# Calculated net spin moment per atom and c-axis product of resistivity and mean free path of crystals that contain cobalt

This table brings together 11 crystals that contain cobalt and reports their net spin moment per atom and c-axis product of resistivity and mean free path, which we compute with PBEsol in VASP.

```
crystal	structure	net moment per atom (μB)	c-axis product of resistivity and mean free path (×10⁻¹⁶ Ω m²)
Co2NiRu	P3m1	0.778	7.364
Co2NiCu	P-6m2	0.977	9.295
CoNi2Cu	R3m	0.654	9.471
CaCo2As2	I4/mmm	0.245	11.727
CoCu	P4/mmm	0.824	7.424
Al3CoCu2	P4/mmm	0.056	10.733
MnCoNiPd	P4mm	1.612	13.852
Co2NiRu	P-6m2	0.811	6.756
CoRu	P-3m1	0.658	4.680
AlCo	NiAs type	0.280	5.185
Co2NiRh	P4/mmm	1.171	6.920
```

In this set, the net spin moment per atom does not follow the c-axis product of resistivity and mean free path in any recognizable way.